# Crystals of space group P3m1: minimum direct gap, volume per atom and effective electron mass

Calculations with revPBE in GPAW give the minimum direct gap, volume per atom and effective electron mass for the 8 crystals of space group P3m1 in the table below. The mean atomic mass is fixed by the composition, so it is given here without any calculation.

```
crystal	minimum direct gap (eV)	mean atomic mass (u)	volume per atom (Å³)	electron mass (mₑ)
ScAl2GaN4	2.925	28.1	12.189	0.269
YAl2GaN4	2.392	33.6	13.009	0.236
HfSiC2	1.353	57.6	13.568	0.377
ScInN2	1.371	46.9	15.455	0.202
GaBP2	0.855	35.6	16.559	0.323
GaAlP2	1.520	39.7	21.456	0.151
BaAlSiH	1.190	48.4	21.767	0.285
Zn2TeSe	0.518	84.3	27.200	0.086
```

Crystals with a larger volume per atom mostly have a smaller minimum direct gap. GaAlP2 and HfSiC2 go against this. Although GaAlP2 has the larger volume per atom of the two (21.456 Å³ and 13.568 Å³), its minimum direct gap of 1.520 eV is larger than the 1.353 eV of HfSiC2.